### Calculated distance to the site's neighbours, density of states near the Fermi level and change in volume per atom of point defects in crystals that contain tin

For 7 point defects in crystals that contain tin we calculated the distance to the site's neighbours, density of states near the Fermi level and change in volume per atom with PBEsol, using VASP, and collected the results in the table below.

| crystal | crystal structure | defect | mean distance to neighbours (Å) | DOS within 0.4 eV of the Fermi level (states/eV per atom) | change in volume (%) |
|---|---|---|---|---|---|
| Si3Ge2Sn | P3m1 | B-doped, cell of 24 atoms | 2.18 | 0.10 | -4.06 |
| SiGeSn2 | P3m1 | Ga-doped, cell of 32 atoms | 2.54 | 0.13 | -1.60 |
| Si3Sn | C2/m | 12.5% Ga | 2.47 | 0.16 | -1.67 |
| GeSn | P3m1 | Sb-doped, cell of 24 atoms | 2.78 | 0.18 | 0.74 |
| Pd2Pt2GeSn | Pmmm | 12.5% In | 2.78 | 0.31 | 1.68 |
| NiCuAgSn | Pm | 25% In | 2.86 | 0.41 | 3.45 |
| Nb3Sn | Pm-3n | In-doped, cell of 32 atoms | 2.95 | 1.18 | 0.03 |

As a rule, the distance to the site's neighbours is larger where the density of states near the Fermi level is higher. This is a tendency, not a strict law. Si3Sn with 12.5% Ga and Ga-doped SiGeSn2 go against this tendency. Si3Sn with 12.5% Ga has the higher density of states near the Fermi level of the two (0.16 states/eV per atom against 0.13 states/eV per atom), yet its distance to the site's neighbours (2.47 Å) is smaller than that of Ga-doped SiGeSn2 (2.54 Å).